Computed outward shift of the neighbours and maximum shift of a host atom in point defects in crystals that contain zirconium

This table holds the outward shift of the neighbours and maximum shift of a host atom of 8 point defects in crystals that contain zirconium. All values were computed in UPET at the PET-OMat-S level.

| crystal | crystal structure | defect | mean outward shift of neighbours (Å) | max. shift of a host atom (Å) |
|---|---|---|---|---|
| ZrNbF6 | Fm-3m | Zr-on-Nb antisite, cell of 32 atoms | -0.1 | 0.084 |
| Zr4CuHg | P4/mmm | Cu vacancy, cell of 23 atoms | 0.0 | 0.050 |
| Zr2CN | P4/mmm | C-on-N antisite, cell of 32 atoms | 0.0 | 0.014 |
| ZrFe2 | cubic Laves | Fe vacancy, cell of 23 atoms | 0.0 | 0.017 |
| Zr2Ni | I4/mcm | Ni vacancy, cell of 23 atoms | 0.0 | 0.072 |
| ZrTiSnSe6 | – | Se vacancy (next to 2 Sn and 1 Ti), sheet, cell of 26 atoms | 0.2 | 0.490 |
| ZrHf3O8 | P-4m2 | Zr vacancy, cell of 47 atoms | 0.2 | 0.198 |
| ZrTi3O8 | C222 | Ti vacancy (site 2 of 2), cell of 35 atoms | 0.2 | 0.522 |

- The maximum shift of a host atom and the outward shift of the neighbours tend to go together. A larger maximum shift of a host atom usually comes with a larger outward shift of the neighbours.
- One case against the tendency: the Zr-on-Nb antisite in ZrNbF6 has a maximum shift of a host atom of 0.084 Å and the C-on-N antisite in Zr2CN one of 0.014 Å, but the outward shift of the neighbours of the Zr-on-Nb antisite in ZrNbF6 (-0.1 Å) is smaller than that of the C-on-N antisite in Zr2CN (0.0 Å).
- No crystal here has a maximum shift of a host atom above that of the Ti vacancy in ZrTi3O8, which is 0.522 Å, and none has one below that of the C-on-N antisite in Zr2CN, which is 0.014 Å.